Computed density of states near the Fermi level and density of crystals that contain carbon

For 7 crystals that contain carbon, the density of states near the Fermi level and density given here come from SCAN calculations run in VASP.

```
crystal,DOS within 0.2 eV of the Fermi level (states/eV per atom),density (g/cm³)
Li6SeC (P-6m2),0.08,2.081
Li6TeC (P-6m2),0.08,2.440
SiC (rock salt),0.10,4.091
TaSiC2 (P6_3mc),0.33,7.950
Cr4MoAs4C (P3m1),0.50,7.963
ZrHf2CN (R3m),0.69,10.845
W4MoAs4C (P3m1),0.38,12.999
```

Where the density is higher, the density of states near the Fermi level is mostly higher too. W4MoAs4C and Cr4MoAs4C go against this tendency: W4MoAs4C has the higher density (12.999 g/cm³ against 7.963 g/cm³), yet its density of states near the Fermi level is lower (0.38 states/eV per atom against 0.50 states/eV per atom).